The bulk modulus, Young's modulus and mean nearest-neighbour distance of 13 crystals that contain silicon were calculated with MACE-MPA-0, using MACE, and are collected in the table.

| crystal | structure | bulk modulus (GPa) | Young's modulus (GPa) | mean nearest-neighbour distance (Å) |
|---|---|---|---|---|
| VWSi3Ge | Amm2 | 198.25 | 347.01 | 2.589 |
| Ni3Si | Cu3Au type | 210.11 | 251.68 | 2.479 |
| TaCr3Si4 | R3 | 184.55 | 224.59 | 2.388 |
| SiGe3Sn2N8 | C2 | 173.61 | 188.88 | 1.854 |
| SiSn3C4 | Amm2 | 152.82 | 161.92 | 2.044 |
| SiGe4SnN8 | Pm | 154.50 | 154.11 | 1.832 |
| ZrPtSiGe | Pmm2 | 124.68 | 140.89 | 2.608 |
| NiPd3Si2Ge2 | Pm | 128.92 | 139.62 | 2.421 |
| ZnSiO3 | Cm | 97.45 | 117.91 | 1.755 |
| SmHfSi | I4/mmm | 75.48 | 101.02 | 2.933 |
| Si5Ge6Pb | Cm | 65.10 | 83.70 | 2.436 |
| Si11Sn3C2 | Cm | 65.58 | 74.41 | 2.196 |
| CaSc2Si2O8 | P-3c1 | 77.80 | 73.68 | 1.749 |

The extremes of Young's modulus are VWSi3Ge with 347.01 GPa and CaSc2Si2O8 with 73.68 GPa. On the whole, the Young's modulus is higher where the bulk modulus is higher. CaSc2Si2O8 and Si5Ge6Pb go against this: CaSc2Si2O8 has the higher bulk modulus (77.80 GPa against 65.10 GPa), yet its Young's modulus is lower (73.68 GPa against 83.70 GPa).